The following values of band gaps for 11 crystals of space group Cm are calculated, not measured. The calculations used r2SCAN as implemented in VASP 6.6.1. These calculations start from structures that had already been relaxed with PBE. The mean atomic mass is not a calculated result but follows directly from the formula.

```
crystal      mean atomic mass (u)  band gap (eV)
In2TeS                      97.32            1.1
In3Sb3As2P4                 81.96            0.0
Ge9Sn                       77.24            0.0
ZnFePBr                     58.03            0.0
Al5GaAs6                    54.51            1.5
Mg2TeS                      52.07            2.5
Al6SbAs4P                   51.19            1.6
Si7Ge2Sn2C                  49.27            0.0
Si4Sn                       46.21            0.5
Al3Ga3In2N8                 39.49            1.7
Al3B5As4N4                  30.67            0.0
```

Splitting the table, the 3 crystals that contain tin give a mean band gap of 0.2 eV, while the others give 1.1 eV. In this table there is no clear relation between the band gap and the mean atomic mass.